The table lists the bulk modulus, static permittivity and effective hole mass of 7 crystals of space group C2 that contain sulfur, which we calculate with PBEsol in VASP.

```
crystal	bulk modulus (GPa)	static relative permittivity	hole mass (mₑ)
HfTiSe2S2	13	9.8	0.90
BPS2O2	50	7.2	0.89
Al2Au2SeS3	51	13.4	0.63
Mg3Zn2CdS6	65	7.9	0.58
Al2Ag2SeS3	70	8.6	0.55
Cu2B2SeS3	121	10.0	0.44
MgZn2Cd3S6	66	9.0	0.40
```

Crystals with a higher bulk modulus tend to have a smaller effective hole mass, although the trend is not strict. The tendency does not hold for Al2Ag2SeS3 and MgZn2Cd3S6. With a bulk modulus of 70 GPa, Al2Ag2SeS3 exceeds MgZn2Cd3S6 (66 GPa) in this respect, but its effective hole mass of 0.55 mₑ is larger than that of MgZn2Cd3S6, which is 0.40 mₑ. The bulk modulus ranges from 13 GPa for HfTiSe2S2 to 121 GPa for Cu2B2SeS3.